### Calculated change in volume per atom and distance to the site's neighbours of point defects in crystals that contain cadmium

The table lists the change in volume per atom and distance to the site's neighbours of 10 point defects in crystals that contain cadmium, calculated with PBEsol in VASP.

\begin{tabular}{lrrrr}
\hline
crystal & crystal structure & defect & change in volume (\%) & mean distance to neighbours (Å) \\
\hline
CdHgTeS & P3m1 & Cl-doped, cell of 32 atoms & 1.94 & 2.9015 \\
Cd2TeSe & Pmn2\_1 & 12.5\% Bi & 0.18 & 2.8293 \\
CdAs2 & I4\_122 & 25\% Se & 0.22 & 2.6761 \\
CdZnS2 & P3m1 & 11.1\% Sb & 1.04 & 2.6542 \\
CdSnS3 & R32 & Sb-doped, cell of 30 atoms & 0.71 & 2.6328 \\
In2Cd3SnO8 & Cm & Hg-doped, cell of 28 atoms & 1.55 & 2.4854 \\
CdSnAs2 & I-42d & Ge-doped, cell of 32 atoms & -1.38 & 2.4691 \\
Cr2CdS4 & spinel & Al-doped, cell of 28 atoms & -2.35 & 2.3036 \\
Cd2SnO4 & Pbam & Bi-doped, cell of 28 atoms & 2.29 & 2.2069 \\
CdO & zinc blende & 12.5\% Y & 1.45 & 2.1485 \\
\hline
\end{tabular}

The distance to the site's neighbours shows no systematic dependence on the change in volume per atom for these crystals. The distance to the site's neighbours ranges from 2.1485 Å for CdO with 12.5% Y to 2.9015 Å for Cl-doped CdHgTeS. The mean distance to the site's neighbours is 2.2803 Å for the 3 crystals that contain oxygen and 2.6381 Å for all other crystals in the table.